Calculated mean nearest-neighbour distance and birefringence of crystals that contain chlorine

Listed below are 10 crystals that contain chlorine with their mean nearest-neighbour distance and birefringence. All values were calculated with r2SCAN, using the unnamed plane-wave code.

| crystal | structure | mean nearest-neighbour distance (Å) | birefringence, extraordinary less ordinary index |
|---|---|---|---|
| K4Br3Cl | Im-3m | 3.40 | 0.0000 |
| K2ICl | P4/mmm | 3.38 | -0.0096 |
| RbCl | rock salt | 3.31 | 0.0000 |
| K4BrCl3 | Pm-3m | 3.19 | 0.0000 |
| K2AgSbCl6 | Fm-3m | 2.86 | 0.0000 |
| K2Na3Cl5 | I4/mmm | 2.82 | -0.0066 |
| Ag4BrCl3 | P-43m | 2.61 | 0.0000 |
| Cs2PtCl5F | I4mm | 2.53 | -0.0708 |
| YClO | P4/nmm | 2.52 | -0.0691 |
| KClO3 | R3m | 1.77 | -0.1179 |

Mean birefringence: 0.0000 for the 3 crystals that contain bromine, -0.0391 for the rest. The birefringence and the mean nearest-neighbour distance broadly rise together in this table. Ag4BrCl3 and K2ICl are an exception. The birefringence of Ag4BrCl3, 0.0000, exceeds that of K2ICl, -0.0096, yet the mean nearest-neighbour distance of Ag4BrCl3 is smaller: 2.61 Å against 3.38 Å.